# Band gaps of crystals of space group P3m1 that contain sulfur

The entries in the table are the band gaps of 11 crystals of space group P3m1 that contain sulfur, computed with PBE+D3(BJ) in VASP 6.6.1. The atomic positions and cell shapes had already been relaxed with PBE before the present calculations. The mean atomic mass in the table is not a result of the calculations but follows directly from the chemical formula.

| crystal | band gap (eV) | mean atomic mass (u) |
|---|---|---|
| Cd4SeS3 | 0.7 | 78.1 |
| Na2Li2Se3S | 0.5 | 41.1 |
| Hg4SeS3 | 0.0 | 122.2 |
| Zn4SeS3 | 1.4 | 54.6 |
| Na2Li2SeS3 | 0.9 | 29.4 |
| ZnHgSeS | 0.2 | 94.3 |
| NaLiSeS | 0.6 | 35.2 |
| Cu4SeS3 | 0.0 | 53.7 |
| MgS | 3.4 | 28.2 |
| ZnHg2SeS2 | 0.0 | 101.6 |
| MgCdS2 | 1.9 | 50.2 |

Only one element differs between the members of the series Zn4SeS3 1.4 eV, Cd4SeS3 0.7 eV, Hg4SeS3 0.0 eV, moving down a group, and the band gap decreases throughout. On the whole, the band gap is smaller where the mean atomic mass is higher.

Zn4SeS3 and Na2Li2Se3S go against this trend. Zn4SeS3 has the higher mean atomic mass of the two (54.6 u against 41.1 u), yet its band gap, 1.4 eV, is larger than that of Na2Li2Se3S, 0.5 eV. A further exception is found for Cd4SeS3 and Cu4SeS3. The mean atomic mass of Cd4SeS3 is higher (78.1 u against 53.7 u), yet its band gap is larger (0.7 eV against 0.0 eV). The 3 crystals that contain mercury have a mean band gap of 0.1 eV, compared with 1.2 eV for the rest.